**Volume per atom, Poisson's ratio and shear modulus computed for crystals that contain indium**

The table lists 9 crystals that contain indium with their volume per atom, Poisson's ratio and shear modulus. Every value comes from my SevenNet-0 calculations in SevenNet.

\begin{tabular}{lrrrr}
\hline
crystal & structure & volume per atom (Å³) & Poisson's ratio & shear modulus (GPa) \\
\hline
In8Ag3Au & Pm-3m & 25.31 & 0.419 & 7.3 \\
Zr3AlIn2 & P4/mmm & 21.39 & 0.404 & 19.8 \\
In2TeSe & P4/mmm & 28.79 & 0.371 & 12.1 \\
ScInN2 & P-4m2 & 15.30 & 0.338 & 47.0 \\
ScInO3 & R-3c & 12.77 & 0.332 & 55.0 \\
In4As3P & P3m1 & 28.68 & 0.316 & 18.4 \\
In4SiO8 & C2/m & 13.66 & 0.307 & 44.9 \\
In6AsP5 & C222 & 26.79 & 0.288 & 27.6 \\
Sc6InN7 & R-3m & 11.66 & 0.276 & 91.8 \\
\hline
\end{tabular}

There is a loose tendency for crystals with a higher Poisson's ratio to have a lower shear modulus. One case that goes against this is ScInO3 and In6AsP5: ScInO3 has the higher Poisson's ratio of the two (0.332 against 0.288), yet its shear modulus of 55.0 GPa is higher than the 27.6 GPa of In6AsP5.

A further case is ScInN2 compared with In4As3P. With 0.338 against 0.316, ScInN2 has a higher Poisson's ratio, though its shear modulus is higher, at 47.0 GPa for ScInN2 and 18.4 GPa for In4As3P. I get the highest Poisson's ratio for In8Ag3Au (0.419) and the lowest Poisson's ratio for Sc6InN7 (0.276).